Point defects in crystals that contain titanium and their outward shift of the neighbours and defect formation energy

Below, the table shows the outward shift of the neighbours and defect formation energy of 12 point defects in crystals that contain titanium, as we calculate them with PBE+D3(BJ) in VASP.

```
crystal,crystal structure,defect,mean outward shift of neighbours (Å),defect formation energy (eV)
Ti3SnS8,P-3m1,"Sn-on-S antisite (next to 3 Ti), cell of 36 atoms",0.39,0.590
Ti2Se3S,P3m1,"Se vacancy (site 2 of 3), cell of 23 atoms",0.12,2.958
TiBrN,Pmmn,"Ti vacancy, cell of 23 atoms",0.11,10.722
ZrHf2TiS8,P2/m,"S vacancy (next to 2 Hf and 1 Ti), cell of 23 atoms",0.10,3.664
TiPtMo2S8,P3m1,"Mo vacancy (site 2 of 2), cell of 35 atoms",0.08,6.187
HfTiN2Cl2,Pmm2,"N vacancy (site 1 of 2), cell of 23 atoms",0.08,2.954
TiMoSe2S2,P3m1,"Mo vacancy (next to 3 S and 3 Se), cell of 35 atoms",0.03,5.688
TiMo3Te4S4,P3m1,"Mo vacancy (next to 3 S and 3 Te), cell of 35 atoms",0.00,3.917
TiPt2Se6,P-3m1,"Se vacancy (site 1 of 3), cell of 35 atoms",0.00,2.030
TiS3,P2_1/m,"Ti vacancy, −1% biaxial strain in the (001) plane, cell of 31 atoms",-0.02,6.749
TiSn2Se5S,P3m1,"Ti vacancy, cell of 35 atoms",-0.04,5.134
Ti2SeS3,P3m1,"S-on-Se antisite, cell of 24 atoms",-0.04,-0.400
```

Sorting the crystals by outward shift of the neighbours does not bring the defect formation energy into any clear order.

I treat the defects as neutral and give their energies for atoms exchanged with the pure elements.